**Mean nearest-neighbour distance and formation energy of crystals of space group Pnma**

The table we put together listed the mean nearest-neighbour distance and formation energy of 10 crystals of space group Pnma, all calculated with PBEsol in VASP.

| crystal | mean nearest-neighbour distance (Å) | formation energy (eV/atom) |
|---|---|---|
| Pb3AsN | 2.601 | 0.36 |
| LuYO3 | 2.185 | -3.59 |
| IrGe | 2.482 | -0.34 |
| GaPO4 | 1.596 | -2.18 |
| RhGe | 2.462 | -0.58 |
| Ti2O3 | 2.033 | -3.06 |
| Zr2N2O | 2.211 | -2.23 |
| CoGe | 2.316 | -0.28 |
| YCuS2 | 2.365 | -1.39 |
| ScBiO3 | 2.140 | -2.46 |

Crystals whose mean nearest-neighbour distance was larger usually had a formation energy that was higher as well, with some exceptions. LuYO3 and GaPO4 were among the cases that broke the trend. With 2.185 Å, LuYO3 had a mean nearest-neighbour distance that was larger than the 1.596 Å of GaPO4, and still its formation energy of -3.59 eV/atom was lower than the -2.18 eV/atom of GaPO4. We saw the same thing again with RhGe and CoGe. Of the two, RhGe had the larger mean nearest-neighbour distance (2.462 Å versus 2.316 Å), and still it had the lower formation energy, -0.58 eV/atom versus -0.28 eV/atom. Going down the group in the series CoGe 2.316 Å, RhGe 2.462 Å, IrGe 2.482 Å, the mean nearest-neighbour distance rose at every step. Pb3AsN stood out with the largest mean nearest-neighbour distance of the set, 2.601 Å, and GaPO4 with the smallest mean nearest-neighbour distance, 1.596 Å.